# Log entry: product of resistivity and mean free path, Drude plasma energy, lattice parameter a and minimum optical phonon frequency of crystals with the antifluorite structure

The table holds 7 crystals with the antifluorite structure with their product of resistivity and mean free path, Drude plasma energy, lattice parameter a and minimum optical phonon frequency, all calculated with PBE using VASP.

```
crystal	resistivity × mean free path (×10⁻¹⁶ Ω m²)	Drude plasma energy (eV)	a (Å)	min. optical phonon at Γ (cm⁻¹)
Mg2Bi	11.108	5.671	7.135	138.57
Ga2Au	10.282	7.496	6.204	129.80
In2Pt	9.770	7.550	6.477	126.84
Al2Au	10.313	7.564	6.058	218.86
Ir2P	9.356	7.583	5.590	177.28
Al2Pt	8.361	7.875	5.944	228.96
Ga2Pt	8.299	7.937	6.009	153.82
```

I see a tendency for the lattice parameter a to be smaller where the Drude plasma energy is higher. Ga2Pt and Ir2P do not fit the trend: Drude plasma energy 7.937 eV against 7.583 eV, yet lattice parameter a 6.009 Å against 5.590 Å, so the lattice parameter a of Ga2Pt is larger. I get the smallest lattice parameter a for Ir2P (5.590 Å) and the largest lattice parameter a for Mg2Bi (7.135 Å).